### Computed mean nearest-neighbour distance and bulk modulus for crystals of space group Cmme

The mean nearest-neighbour distance and bulk modulus in this table rest on calculations with PBEsol in the unnamed code and cover 8 crystals of space group Cmme.

| crystal | mean nearest-neighbour distance (Å) | bulk modulus (GPa) |
|---|---|---|
| NaAuO | 2.06 | 47.14 |
| Al2CoCu | 2.48 | 160.27 |
| VMoSi4 | 2.55 | 202.31 |
| Mg3AsP | 2.61 | 55.36 |
| VMoGe4 | 2.64 | 164.07 |
| NbMo | 2.71 | 227.10 |
| In4CuAg | 2.79 | 72.40 |
| ScGeBiTe4 | 2.93 | 47.10 |

The mean nearest-neighbour distance ranges from 2.06 Å for NaAuO to 2.93 Å for ScGeBiTe4. In these crystals, the bulk modulus does not follow the mean nearest-neighbour distance in any clear way. With mean nearest-neighbour distances of 2.61 Å and 2.64 Å, Mg3AsP and VMoGe4 are close in mean nearest-neighbour distance. Their bulk moduli, 55.36 GPa and 164.07 GPa, are not.